**Point defects in crystals that contain arsenic and their outward shift of the neighbours and maximum shift of a host atom**

We use SevenNet 0.13.0 with SevenNet-l3i5 to calculate the outward shift of the neighbours and maximum shift of a host atom of 9 point defects in crystals that contain arsenic. The table shows the results.

| crystal | crystal structure | defect | mean outward shift of neighbours (Å) | max. shift of a host atom (Å) |
|---|---|---|---|---|
| AlIn2Sb2As | P3m1 | Sb vacancy (next to 4 In), cell of 23 atoms | -0.503 | 0.7 |
| AlGaIn4As6 | Cm | As vacancy (site 3 of 4), cell of 35 atoms | -0.412 | 0.7 |
| Ga6SbAs5 | Cm | As vacancy (site 5 of 5), cell of 23 atoms | -0.180 | 0.6 |
| In4Sb3As | P-43m | In vacancy, cell of 31 atoms | -0.350 | 0.4 |
| Al4AsP3 | R3m | P vacancy (site 2 of 3), cell of 31 atoms | -0.126 | 0.3 |
| GaAlAs2 | Cm | Ga vacancy (site 3 of 3), cell of 35 atoms | -0.241 | 0.3 |
| Ga4AsP3 | R-3m | P-on-Ga antisite (next to 1 Ga and 3 P), cell of 32 atoms | 0.097 | 0.2 |
| Ga2InSb2As | Cm | Ga-on-In antisite (site 1 of 2), cell of 36 atoms | -0.145 | 0.2 |
| Al2In2AsP3 | Pm | Al-on-In antisite (next to 1 As and 3 P), cell of 32 atoms | -0.146 | 0.1 |

Most crystals follow one pattern here: the larger the maximum shift of a host atom, the smaller the outward shift of the neighbours. Compared with the Al-on-In antisite in Al2In2AsP3, the P vacancy in Al4AsP3 goes against the trend. It has a larger maximum shift of a host atom, 0.3 Å instead of 0.1 Å, and still its outward shift of the neighbours of -0.126 Å is larger than the -0.146 Å of the Al-on-In antisite in Al2In2AsP3. The outward shift of the neighbours ranges from -0.503 Å for the Sb vacancy in AlIn2Sb2As up to 0.097 Å for the P-on-Ga antisite in Ga4AsP3.